### Point defects in crystals that contain nitrogen and their density of states near the Fermi level and distance to the site's neighbours

The table below lists the density of states near the Fermi level and distance to the site's neighbours of 11 point defects in crystals that contain nitrogen. All values were calculated with PBE in Quantum ESPRESSO.

```
crystal    crystal structure                                         defect  DOS within 0.4 eV of the Fermi level (states/eV per atom)  mean distance to neighbours (Å)
Al3B4PN6                Imm2                                        16.7% C                                                      0.135                           1.6595
Al2PN                   R-3m                                          25% C                                                      0.200                           2.1115
ZrHf5N6                P-6m2                                        6.67% W                                                      0.266                           2.2299
ZrHfN2                  P3m1                                       16.7% Ti                                                      0.341                           2.2050
Zr2HfTiN4                R3m                                         25% Ta                                                      0.372                           2.2023
Hf3TiN4               I4/mmm                      P-doped, cell of 32 atoms                                                      0.376                           2.4228
HfTi3N4               P4/mmm                                        12.5% C                                                      0.382                           2.1336
Ti8CN7                  Cmmm                                        14.3% P                                                      0.428                           2.2824
TiN                rock salt                      S-doped, cell of 32 atoms                                                      0.432                           2.3389
TiMo3N4                P-3m1  25% B, +2% biaxial strain in the (0001) plane                                                      0.482                           2.2331
ZrTiN                   Cmmm                                          25% O                                                      0.558                           2.2301
```

Of the crystals in the table, P-doped Hf3TiN4 had the largest distance to the site's neighbours, at 2.4228 Å, and Al3B4PN6 with 16.7% C the smallest, at 1.6595 Å. The density of states near the Fermi level and the distance to the site's neighbours tended to rise together: where the density of states near the Fermi level was higher, the distance to the site's neighbours was usually larger as well. An exception to this tendency was ZrTiN with 25% O: its density of states near the Fermi level was higher than that of P-doped Hf3TiN4 (0.558 states/eV per atom against 0.376 states/eV per atom), yet its distance to the site's neighbours was smaller (2.2301 Å against 2.4228 Å). A mean distance to the site's neighbours of 2.2633 Å was found for the 7 crystals that contain titanium, and one of 2.0515 Å for the rest.